### Titanium vacancies in crystals that contain oxygen, calculated outward shift of the neighbours, maximum shift of a host atom and defect formation energy

The outward shift of the neighbours, maximum shift of a host atom and defect formation energy of 20 titanium vacancies in crystals that contain oxygen in this table come from MACE-MPA-0 calculations in MACE.

| crystal | crystal structure | defect | mean outward shift of neighbours (Å) | max. shift of a host atom (Å) | defect formation energy (eV) |
|---|---|---|---|---|---|
| ZrHf2TiO8 | I-4 | Ti vacancy, cell of 47 atoms | 0.58 | 0.586 | 14.343 |
| Ti3NbO8 | Pmm2 | Ti vacancy (site 1 of 3), cell of 23 atoms | 0.33 | 1.231 | 9.451 |
| TiSiN2O | P2_1 | Ti vacancy, cell of 29 atoms | 0.33 | 0.774 | 9.870 |
| ZrHfTi2O8 | Cmm2 | Ti vacancy (site 1 of 2), cell of 23 atoms | 0.26 | 0.855 | 14.357 |
| HfTiO4 | P2_1 | Ti vacancy, cell of 23 atoms | 0.21 | 0.395 | 13.607 |
| HfTi2NbO8 | Cm | Ti vacancy (site 2 of 2), cell of 35 atoms | 0.21 | 0.300 | 6.467 |
| BaSrTi2O6 | R3m | Ti vacancy (site 1 of 2), cell of 29 atoms | 0.21 | 0.295 | 13.516 |
| HfTi3O8 | Cmmm | Ti vacancy (site 2 of 2), cell of 23 atoms | 0.20 | 0.207 | 14.287 |
| TiTaO4 | Cmmm | Ti vacancy, cell of 23 atoms | 0.17 | 0.224 | 3.412 |
| ZrTiO4 | I-4m2 | Ti vacancy, cell of 29 atoms | 0.16 | 0.548 | 13.718 |
| HfTi2GeO8 | Pmmm | Ti vacancy (site 2 of 2), cell of 35 atoms | 0.16 | 0.224 | 14.063 |
| CdTiO3 | Imma | Ti vacancy, cell of 39 atoms | 0.13 | 0.570 | 14.217 |
| TiAlO3 | R3c | Ti vacancy, cell of 39 atoms | 0.12 | 0.194 | 0.078 |
| BaSr2Ti3O9 | P-3m1 | Ti vacancy (site 1 of 2), cell of 29 atoms | 0.12 | 0.139 | 13.590 |
| MgTi4O8 | R-3m | Ti vacancy (site 1 of 2), cell of 25 atoms | 0.11 | 0.621 | 3.792 |
| KLaTi2O6 | P4/mmm | Ti vacancy, cell of 39 atoms | 0.10 | 0.312 | 14.005 |
| Sr2HfTiO6 | I4/m | Ti vacancy, cell of 39 atoms | 0.09 | 0.162 | 15.353 |
| Ti2O | CdI2 type | Ti vacancy, cell of 26 atoms | 0.09 | 0.092 | -0.587 |
| Sr2TiO4 | Immm | Ti vacancy, −0.75% biaxial strain in the (100) plane, cell of 34 atoms | 0.08 | 0.184 | 14.332 |
| SrTiO3 | cubic perovskite | Ti vacancy, cell of 39 atoms | 0.07 | 0.110 | 14.624 |

Maximum shift of a host atom ranges from 0.092 Å for the Ti vacancy in Ti2O to 1.231 Å for the Ti vacancy in Ti3NbO8. The maximum shift of a host atom and the outward shift of the neighbours tend to rise together: a larger maximum shift of a host atom mostly comes with a larger outward shift of the neighbours.

The trend fails for the Ti vacancy in MgTi4O8 against the Ti vacancy in BaSrTi2O6. Maximum shift of a host atom: 0.621 Å and 0.295 Å. Outward shift of the neighbours: 0.11 Å and 0.21 Å. So the Ti vacancy in MgTi4O8 has the larger maximum shift of a host atom, yet its outward shift of the neighbours is smaller. Split by whether they contain zirconium, the crystals give mean maximum shift of a host atom values of 0.663 Å (3 crystals) and 0.355 Å (the rest).

Energies are given for neutral defects, taking the pure elements as the source and sink of atoms.